**Mean nearest-neighbour distance and surface energy for a set of films with (001) faces that contain aluminium**

Here you will find 8 films with (001) faces that contain aluminium, each with its mean nearest-neighbour distance and surface energy. None of these values are measured. They come from MACE-MPA-0 calculations run in MACE.

| crystal | crystal structure | film | mean nearest-neighbour distance (Å) | surface energy (J/m²) |
|---|---|---|---|---|
| Al2Cu(001) | P2/m | 19.6 Å | 2.621 | 0.9 |
| Al2Ni(001) | Immm | 16.0 Å | 2.552 | 1.3 |
| Al2CoNi(001) | Cmcm | 6.1 Å | 2.442 | 1.7 |
| Al(001) | fcc | 22.1 Å | 2.855 | 1.0 |
| Al2Cu3(001) | C2/m | 12.9 Å | 2.524 | 1.4 |
| ZnAl2(001) | Immm | 8.5 Å | 2.779 | 0.8 |
| AlN(001) | rock salt | 6.1 Å | 2.002 | 1.2 |
| AlAu(001) | Pnma | 6.3 Å | 2.597 | 1.0 |

Of the crystals listed, Al2CoNi(001) has the highest surface energy (1.7 J/m²) and ZnAl2(001) the lowest (0.8 J/m²). Across the table, a higher surface energy tends to go with a smaller mean nearest-neighbour distance. Al2Cu3(001) and AlN(001) go against this tendency. Al2Cu3(001) has the higher surface energy of the two (1.4 J/m² against 1.2 J/m²), yet its mean nearest-neighbour distance (2.524 Å) is larger than that of AlN(001) (2.002 Å).